### Computed degree of spin polarisation near the Fermi level, density of states near the Fermi level and net spin moment per atom for crystals of two elements

The table below lists the degree of spin polarisation near the Fermi level, density of states near the Fermi level and net spin moment per atom of 8 crystals of two elements. I calculated all values with SCAN in GPAW.

| crystal | structure | degree of spin polarisation (%) | DOS within 0.2 eV of the Fermi level (states/eV per atom) | net moment per atom (μB) |
|---|---|---|---|---|
| FePt | CsCl type | 72.5 | 1.0 | 1.802 |
| AlCo3 | Cu3Au type | 19.1 | 0.4 | 1.121 |
| ZrV | CsCl type | 55.2 | 0.6 | 1.399 |
| FePd | CsCl type | 75.0 | 1.0 | 1.772 |
| TiAu | CsCl type | 11.6 | 0.7 | 0.529 |
| HfV | CsCl type | 55.0 | 0.5 | 1.423 |
| VPd3 | Cu3Au type | 57.7 | 0.8 | 0.346 |
| FeNi | CsCl type | 76.6 | 1.3 | 1.927 |

Crystals with a larger net spin moment per atom mostly have a higher degree of spin polarisation near the Fermi level as well. The tendency does not hold for AlCo3 and VPd3: although the net spin moment per atom of AlCo3 (1.121 μB) is larger than that of VPd3 (0.346 μB), the degree of spin polarisation near the Fermi level of AlCo3 (19.1 %) is lower than that of VPd3 (57.7 %). In this table FeNi has the largest net spin moment per atom, 1.927 μB, and VPd3 the smallest, 0.346 μB.